The table lists density, volume per atom, minimum direct gap and effective hole mass for 6 crystals that contain lanthanum. All values are calculated with PBEsol in VASP.

```json
[
  {"crystal": "LaTaSn2O6", "structure": "Fm-3m", "density (g/cm³)": 6.92, "volume per atom (Å³)": 15.68, "minimum direct gap (eV)": 1.175, "hole mass (mₑ)": 0.4},
  {"crystal": "KLaSe2", "structure": "R-3m", "density (g/cm³)": 4.45, "volume per atom (Å³)": 31.35, "minimum direct gap (eV)": 2.503, "hole mass (mₑ)": 0.6},
  {"crystal": "NaLaZr2O6", "structure": "Amm2", "density (g/cm³)": 5.26, "volume per atom (Å³)": 13.89, "minimum direct gap (eV)": 3.624, "hole mass (mₑ)": 1.4},
  {"crystal": "NaLaSO", "structure": "P4/nmm", "density (g/cm³)": 4.51, "volume per atom (Å³)": 19.32, "minimum direct gap (eV)": 3.157, "hole mass (mₑ)": 0.8},
  {"crystal": "La4LuSc3O12", "structure": "P-1", "density (g/cm³)": 6.53, "volume per atom (Å³)": 13.44, "minimum direct gap (eV)": 3.790, "hole mass (mₑ)": 1.1},
  {"crystal": "LaNbSe4", "structure": "I4_1/a", "density (g/cm³)": 5.51, "volume per atom (Å³)": 27.51, "minimum direct gap (eV)": 0.725, "hole mass (mₑ)": 0.8}
]
```

Crystals with a larger minimum direct gap mostly have a smaller volume per atom. KLaSe2 and LaTaSn2O6 go against this. KLaSe2 has the larger minimum direct gap (2.503 eV against 1.175 eV) but a larger volume per atom (31.35 Å³ against 15.68 Å³). Minimum direct gap is largest for La4LuSc3O12 (3.790 eV) and smallest for LaNbSe4 (0.725 eV).